**Table of crystals of space group P4/nmm with minimum direct gaps**

Here are 7 crystals of space group P4/nmm with their minimum direct gaps. These values come from PBEsol calculations run in Quantum ESPRESSO 7.5. The crystal structures were relaxed beforehand with PBE, not with the method used for these values. Keep in mind that the mean atomic mass comes from the formula, not from the calculations.

```
crystal,minimum direct gap (eV),mean atomic mass (u)
BaCdSbF,0.25,98
AgPbOF,0.93,88
BaBrCl,4.28,84
BaBrF,4.73,79
LaZnPO,0.57,63
WO3,0.55,58
SrAgOF,0.32,58
```

Mean atomic mass and minimum direct gap don't seem to be connected in any obvious way here. The 4 crystals that contain oxygen have a mean minimum direct gap of 0.59 eV, and the rest have a mean of 3.09 eV.